Calculated elastic constant C11, Debye temperature and Poisson's ratio for crystals of space group P3m1 that contain carbon

None of the numbers in this table were measured. They are the elastic constant C11, Debye temperature and Poisson's ratio of 10 crystals of space group P3m1 that contain carbon, computed with PET-OMat-S in UPET 0.3.1. The mean atomic mass in the table is not a result of the calculations. It follows directly from the chemical formula.

| crystal | C11 (GPa) | mean atomic mass (u) | elastic Debye temperature (K) | Poisson's ratio |
|---|---|---|---|---|
| VGeSnC | 81.88 | 64 | 203.33 | 0.40 |
| TaSi7C8 | 429.63 | 30 | 758.64 | 0.26 |
| WMoSiC | 390.18 | 80 | 518.25 | 0.27 |
| NbWMo2Si2C2 | 334.72 | 69 | 512.06 | 0.29 |
| Nb3WMo2C3 | 431.50 | 77 | 487.66 | 0.29 |
| Hf2CrCN2 | 462.17 | 75 | 521.31 | 0.24 |
| VGaSiC | 112.29 | 40 | 283.69 | 0.41 |
| ZrWC | 372.34 | 96 | 390.60 | 0.31 |
| Ti2NbCN2 | 461.48 | 38 | 749.82 | 0.26 |
| Hf4PtSnC4 | 166.65 | 108 | 220.10 | 0.39 |

There is a general tendency in the table for a higher Debye temperature to go along with a lower Poisson's ratio. The tendency does not hold everywhere. Compared with Hf2CrCN2, TaSi7C8 has a higher Debye temperature (758.64 K against 521.31 K) but a higher Poisson's ratio (0.26 against 0.24). The 3 crystals that contain niobium have a mean Debye temperature of 583.18 K, while the rest average 413.70 K.